We calculated the volume per atom, Poisson's ratio and shear modulus of 20 crystals that contain yttrium with SevenNet-0 in SevenNet 0.13.0 and give the results in the table. These calculations say nothing about whether each crystal can be made, and some of them exist only on paper.

| crystal | volume per atom (Å³) | Poisson's ratio | shear modulus (GPa) |
|---|---|---|---|
| Na3Y3Se5S (Cm) | 25.608 | 0.270 | 20.14 |
| NaYSeS (Cm) | 24.594 | 0.270 | 22.24 |
| YPbPS (P4/mmm) | 24.528 | 0.315 | 30.04 |
| Y4Br3ClO4 (I4mm) | 22.989 | 0.229 | 14.04 |
| YNbPt2 (Amm2) | 19.649 | 0.393 | 31.15 |
| SrY2B2O7 (R32) | 18.738 | 0.403 | 12.71 |
| YAgSO (R3m) | 17.579 | 0.385 | 18.07 |
| La2YCu3O6 (C2/m) | 17.438 | 0.387 | 24.93 |
| Y2HfGeO7 (Cm) | 15.497 | 0.345 | 37.18 |
| YHfNi4 (F-43m) | 14.480 | 0.389 | 37.17 |
| NaYF4 (R-3m) | 14.422 | 0.262 | 28.47 |
| YScSiGeO7 (P1) | 13.015 | 0.327 | 50.65 |
| LaYAl2O6 (P-3m1) | 12.918 | 0.355 | 50.58 |
| YScSi2O7 (C2/c) | 12.664 | 0.326 | 57.91 |
| YSc2N3 (Immm) | 12.646 | 0.276 | 105.07 |
| YTaO4 (P2_1) | 12.251 | 0.300 | 73.31 |
| YGaO3 (R3c) | 11.727 | 0.295 | 61.77 |
| YTi2AgO6 (Pmn2_1) | 11.551 | 0.343 | 49.22 |
| LiYTi2O6 (Pmn2_1) | 11.131 | 0.304 | 57.07 |
| YAl4Ga2InO12 (R3) | 10.398 | 0.351 | 62.90 |

On the whole, the volume per atom falls as the shear modulus rises: where the shear modulus is higher, the volume per atom tends to be smaller. NaYSeS and SrY2B2O7 go the other way. Although the shear modulus of NaYSeS is higher (22.24 GPa versus 12.71 GPa), its volume per atom of 24.594 Å³ is larger than the 18.738 Å³ found for SrY2B2O7. The same holds for YPbPS against YAgSO. With 30.04 GPa, the shear modulus of YPbPS is higher than that of YAgSO (18.07 GPa), and still the volume per atom of YPbPS, 24.528 Å³, is larger than that of YAgSO, 17.579 Å³. Averaged over the 4 crystals that contain sulfur, the volume per atom is 23.077 Å³. Over the rest it is 14.470 Å³.